### Band gaps of crystals of space group Fm-3m

I calculated band gaps for 12 crystals of space group Fm-3m with PBE0@PBE, using GPAW. The results are collected in the table below. The crystal structures were relaxed beforehand with r2SCAN. The mean atomic mass is given by the formula and was not part of the calculations.

| crystal | band gap (eV) | mean atomic mass (u) |
|---|---|---|
| Cs2TeI6 | 2.603 | 128 |
| Cs2SnPbBr6 | 2.159 | 107 |
| Tl2AgBiCl6 | 3.473 | 94 |
| Cs2PbCl6 | 3.281 | 76 |
| K2SnBr6 | 2.993 | 75 |
| K2SeBr6 | 3.096 | 71 |
| Na3YBr6 | 4.941 | 64 |
| Ca2TaBiO6 | 3.617 | 57 |
| Cs3AlF6 | 9.454 | 54 |
| Sr2ZnWO6 | 5.549 | 52 |
| BaSrZr2O6 | 5.826 | 50 |
| Sr2ZrSnO6 | 6.635 | 48 |

On the whole, a higher mean atomic mass goes with a smaller band gap in this table. This does not hold for Tl2AgBiCl6 and K2SnBr6. Although Tl2AgBiCl6 has the higher mean atomic mass (94 u against 75 u), its band gap of 3.473 eV is larger than that of K2SnBr6, 2.993 eV. The 3 crystals that contain strontium have a mean band gap of 6.003 eV. The others have a mean of 3.957 eV. The largest band gap in the table belongs to Cs3AlF6 (9.454 eV), the smallest to Cs2SnPbBr6 (2.159 eV).